Below you will find 10 crystals of space group P-62c. Their band gap, lattice parameter a and density were computed with PBEsol in Quantum ESPRESSO. The mean atomic mass does not come out of the calculations but follows from the chemical formula.

| crystal | band gap (eV) | a (Å) | density (g/cm³) | mean atomic mass (u) |
|---|---|---|---|---|
| Zr6SiSnB | 0.0 | 7.43 | 6.76 | 78.3 |
| W2MoN3 | 0.0 | 4.93 | 13.97 | 84.3 |
| Ca3Ag3AsP2 | 0.0 | 6.99 | 5.46 | 64.5 |
| Ca3Ag3As2P | 0.0 | 7.04 | 5.73 | 69.4 |
| TiTaWN3 | 0.0 | 5.09 | 11.96 | 75.8 |
| BaAlGaBr2O3 | 2.7 | 5.63 | 4.92 | 55.2 |
| BaInBO3F2 | 3.8 | 5.01 | 5.51 | 43.6 |
| BaAlGaO3F2 | 4.1 | 5.42 | 5.09 | 40.0 |
| BaScBO3F2 | 5.1 | 4.97 | 4.53 | 34.9 |
| BaAlBO3F2 | 6.3 | 4.88 | 4.51 | 32.6 |

The mean band gap is 4.4 eV for the 5 crystals that contain barium and 0.0 eV for all others. If you compare pairs of crystals, the one with the larger band gap mostly has the lower mean atomic mass. Calculations of this kind do not tell us whether all of these crystals can actually be made. Some of them exist only on paper.